I calculated the band gap and lattice parameter a of 11 crystals of space group P4/nmm that contain tellurium with r2SCAN, using VASP 6.6.1, and the values are collected in the table below.

```
crystal     band gap (eV)  a (Å)
BaCuTe2              0.00  4.909
Cd2TeSe              0.00  4.176
ThSbTe               0.00  4.450
Th2SiGeTe2           0.00  4.202
ThBiTe               0.00  4.527
SnPbTeSe             0.18  4.434
Pb2TeS               0.55  4.452
SnPbTe2              0.56  4.556
LaTeCl               0.98  4.558
LaCuTeO              1.51  4.176
BaLiTeF              3.06  4.515
```

With a lattice parameter a of 4.202 Å, Th2SiGeTe2 is close to LaCuTeO at 4.176 Å. Their band gaps, though, are 0.00 eV and 1.51 eV. Lattice parameter a and band gap don't seem to be connected here in any obvious way.

One caveat: calculations of this sort cannot confirm that every crystal here can be made, and some are only known on paper.